Calculations with PET-OMat-S in UPET 0.3.1 provide the transverse speed of sound and lattice parameter a of 17 crystals with the spinel structure, which are given in the table below.

| crystal | transverse speed of sound (km/s) | a (Å) |
|---|---|---|
| Y2CdSe4 | 1.9 | 11.81 |
| In2CdSe4 | 1.6 | 11.58 |
| Ni2AgTe4 | 1.6 | 11.13 |
| In2CdS4 | 2.2 | 11.02 |
| ZnCo2Te4 | 2.0 | 10.99 |
| Al2CdSe4 | 2.3 | 10.97 |
| Cr2CdSe4 | 2.1 | 10.86 |
| In2FeS4 | 2.6 | 10.67 |
| Co2NiTe4 | 2.0 | 10.59 |
| AlCd2O4 | 2.3 | 8.97 |
| Mg2SnO4 | 4.1 | 8.67 |
| MnGa2O4 | 3.0 | 8.59 |
| CdAl2O4 | 3.8 | 8.48 |
| Mg2TiO4 | 4.5 | 8.47 |
| TiNi2O4 | 3.8 | 8.41 |
| MnNi2O4 | 1.7 | 8.39 |
| MgAl2O4 | 5.4 | 8.17 |

On the whole, the crystals with the higher transverse speed of sound are those with the smaller lattice parameter a. An exception is In2FeS4. Its transverse speed of sound of 2.6 km/s exceeds the 1.7 km/s of MnNi2O4, but its lattice parameter a, 10.67 Å, is larger than that of MnNi2O4, 8.39 Å. Of the crystals in the table, 3 contain magnesium. Their mean transverse speed of sound is 4.7 km/s, and that of the others 2.4 km/s.